Each of the 19 crystals that contain scandium in the table was calculated with PBEsol in VASP, and the columns give the resulting density of states near the Fermi level, formation energy and volume per atom.

| crystal | structure | DOS within 0.2 eV of the Fermi level (states/eV per atom) | formation energy (eV/atom) | volume per atom (Å³) |
|---|---|---|---|---|
| Li6LaSc | R-3m | 1.3 | 0.2440 | 22.459 |
| KLi6Sc | R-3m | 0.9 | 0.1952 | 27.140 |
| La3ScC | Pm-3m | 1.6 | 0.1115 | 28.024 |
| Sc5Nb | Pmm2 | 1.4 | 0.0874 | 21.940 |
| ScHf5 | P-62m | 0.7 | -0.0125 | 21.660 |
| LuMg6Sc | P-6m2 | 0.9 | -0.0215 | 23.082 |
| LiSc4Pb | P-6m2 | 1.5 | -0.0851 | 22.511 |
| ScTaCd2As2 | F222 | 0.8 | -0.1143 | 18.521 |
| YScAg6 | R-3m | 0.6 | -0.2114 | 18.614 |
| Sc2Zr2Al3 | P6/mmm | 0.8 | -0.4221 | 19.503 |
| Sc2CoSn | P4/mmm | 0.6 | -0.4936 | 18.325 |
| Sc4Al3Ru | Im-3m | 0.6 | -0.4976 | 18.022 |
| CaScSi | P4/nmm | 1.2 | -0.5290 | 24.052 |
| Sc2AlSb3 | P-6m2 | 0.3 | -0.5347 | 24.512 |
| MgSc2Ga2 | P4/mbm | 0.7 | -0.5452 | 19.388 |
| ScNbSi4 | F222 | 0.4 | -0.5704 | 15.045 |
| ScTaGe2Te2 | P4mm | 0.3 | -0.5756 | 20.206 |
| Sc6ZnInC2 | P4/mmm | 0.8 | -0.5785 | 18.032 |
| ScInGeSe4 | I-4m2 | 0.2 | -0.7412 | 23.520 |

Of all entries, La3ScC has the highest density of states near the Fermi level, 1.6 states/eV per atom, and ScInGeSe4 the lowest, 0.2 states/eV per atom. Most crystals with a higher density of states near the Fermi level also show a higher formation energy, although the pattern is not strict. The tendency does not hold for CaScSi and ScHf5. With 1.2 states/eV per atom against 0.7 states/eV per atom, CaScSi leads in density of states near the Fermi level, while its formation energy of -0.5290 eV/atom is lower than the -0.0125 eV/atom of ScHf5. For the 3 crystals that contain lithium, the mean density of states near the Fermi level comes to 1.2 states/eV per atom. The remaining crystals average 0.7 states/eV per atom.